The lattice parameter a, formation energy and density in this table come from PET-OMAD-S calculations in UPET 0.3.1 and cover 11 crystals of space group Pmn2_1 that contain carbon. The mean atomic mass column comes from the chemical formula alone.

```
crystal      a (Å)  formation energy (eV/atom)  mean atomic mass (u)  density (g/cm³)
Si3C          3.33                        0.12                  24.1            2.738
Si2GeC        3.36                        0.12                  35.2            3.983
Ge3C          3.52                        0.40                  57.5            5.684
Si6GeSn4C     4.00                        0.30                  60.7            4.498
VWC           2.94                       −0.36                  82.3           11.917
Ru2TeC        2.99                        0.31                  85.4            9.355
Ta2Nb2TeC2S   3.10                       −0.33                  91.4           10.413
Sn3C          3.61                        0.56                  92.0            6.382
NbWC          3.03                       −0.35                  96.3           12.354
WMoC          2.99                       −0.14                  97.3           13.198
GePb2C        3.94                        0.96                 124.8            8.595
```

The largest lattice parameter a in the table belongs to Si6GeSn4C (4.00 Å), the smallest to VWC (2.94 Å). Where the formation energy is higher, the lattice parameter a is usually larger too. One exception is Ru2TeC: its formation energy is higher than that of Si3C (0.31 eV/atom against 0.12 eV/atom), yet its lattice parameter a is smaller (2.99 Å against 3.33 Å). In the series Si3C 3.33 Å, Ge3C 3.52 Å, Sn3C 3.61 Å, only one element changes, moving down its group, and the lattice parameter a goes up every time. Averaged over the 4 crystals that contain germanium, the lattice parameter a is 3.71 Å, against 3.14 Å for the rest.